Effective hole mass, density and volume per atom of crystals of space group Cm

The rows hold 14 crystals of space group Cm. Their effective hole mass, density and volume per atom are calculated values, obtained with PBEsol in VASP. The mean atomic masses need no calculation. The formulas fix them.

```
crystal,mean atomic mass (u),hole mass (mₑ),density (g/cm³),volume per atom (Å³)
Sc3Al5N8,23.86,2.86,3.385,11.7
MnZnS2,46.11,1.35,3.922,19.5
AlInB2N4,27.43,0.95,4.534,10.0
LuAlGa2O6,43.74,0.90,6.265,11.6
Si4PbC5,37.96,0.61,5.443,11.6
ZrTi2Pb3O9,63.50,0.53,8.038,13.1
Sc4AlIn3N8,41.46,0.49,6.052,11.4
Zn5CdSe2S4,60.46,0.34,4.763,21.1
Zn5CdO6,44.61,0.27,5.921,12.5
Al3InSb2AsP,68.15,0.16,4.271,26.5
Al3Ga3Sb2As3P,65.78,0.16,4.517,24.2
Ga5InAs3P3,65.09,0.15,4.869,22.2
CsGeI2Br,107.85,0.11,4.565,39.2
GaIn4AsP4,72.78,0.10,4.881,24.8
```

Crystals with a higher mean atomic mass tend to have a larger volume per atom. Sc4AlIn3N8 breaks the tendency. With 41.46 u, its mean atomic mass is higher than the 23.86 u of Sc3Al5N8. Its volume per atom of 11.4 Å³ is smaller than the 11.7 Å³ of Sc3Al5N8. The 3 crystals that contain nitrogen have a mean volume per atom of 11.0 Å³. The others average 20.6 Å³.